The 15 films with (001) faces in the following table were each treated with PBE in GPAW, and the table shows the calculated mean nearest-neighbour distance, surface energy and minimum direct gap.

```
crystal       crystal structure    film  mean nearest-neighbour distance (Å)  surface energy (J/m²)  minimum direct gap (eV)
SiO2(001)              P4_12_12   8.8 Å                               1.6066                    1.9                      3.7
SiGeO4(001)                P2/c   4.7 Å                               1.6604                    0.6                      3.6
TiO2(001)                  Pnma  13.6 Å                               1.8553                    0.7                      2.7
NbNO(001)                P2_1/c   7.7 Å                               1.9065                    1.2                      1.9
ScTaO4(001)                P2/c   5.1 Å                               1.9079                    1.1                      2.9
SnO2(001)                rutile   9.7 Å                               2.0210                    1.8                      0.5
CeO2(001)              I4_1/amd   5.9 Å                               2.2241                    0.7                      1.3
NaF(001)              rock salt   4.7 Å                               2.3362                    0.3                      5.5
CsAlBr4(001)               Pnma  10.3 Å                               2.5823                    0.0                      4.3
CsGaS2(001)                C2/c  11.1 Å                               2.6007                    0.4                      2.6
NaCl(001)             rock salt  11.2 Å                               2.8155                    0.1                      5.0
AgBr(001)             rock salt  11.7 Å                               2.8672                    0.1                      2.1
PbS(001)              rock salt   9.0 Å                               2.8961                    0.2                      1.0
CsI3(001)                  Pnma   5.2 Å                               3.1856                    0.0                      2.1
TlBr(001)             rock salt  13.5 Å                               3.1930                    0.1                      2.7
```

The minimum direct gap and the surface energy do not appear to be related in any clear way for these crystals. NaF(001) has the largest minimum direct gap in the table, at 5.5 eV, whereas the smallest minimum direct gap belongs to SnO2(001), at 0.5 eV.